This table collects calculated degree of spin polarisation near the Fermi level, net spin moment per atom and density of states near the Fermi level for 6 crystals that contain hafnium, obtained with SCAN in VASP. The mean atomic mass is taken from the formula, so it is not an output of the calculations.

| crystal | degree of spin polarisation (%) | net moment per atom (μB) | DOS within 0.2 eV of the Fermi level (states/eV per atom) | mean atomic mass (u) |
|---|---|---|---|---|
| Sr2HfRuO6 (P4/mmm) | 100.0 | 0.20 | 0.15 | 55.1 |
| HfCo (CsCl type) | 51.5 | 0.51 | 0.38 | 118.7 |
| Hf2RuSiN4 (Pmmm) | 44.8 | 0.18 | 0.18 | 67.8 |
| HfTiCrN3 (I4mm) | 24.2 | 0.31 | 0.32 | 53.4 |
| ZrHfCrN3 (I4mm) | 6.6 | 0.44 | 0.29 | 60.6 |
| Hf3VCN3 (Amm2) | 2.3 | 0.21 | 0.24 | 80.1 |

Crystals with a higher density of states near the Fermi level mostly have a larger net spin moment per atom as well. The tendency does not hold for Hf2RuSiN4 and Sr2HfRuO6. Although the density of states near the Fermi level of Hf2RuSiN4 is higher (0.18 states/eV per atom against 0.15 states/eV per atom), its net spin moment per atom is smaller (0.18 μB against 0.20 μB). The net spin moment per atom ranges from 0.18 μB for Hf2RuSiN4 to 0.51 μB for HfCo.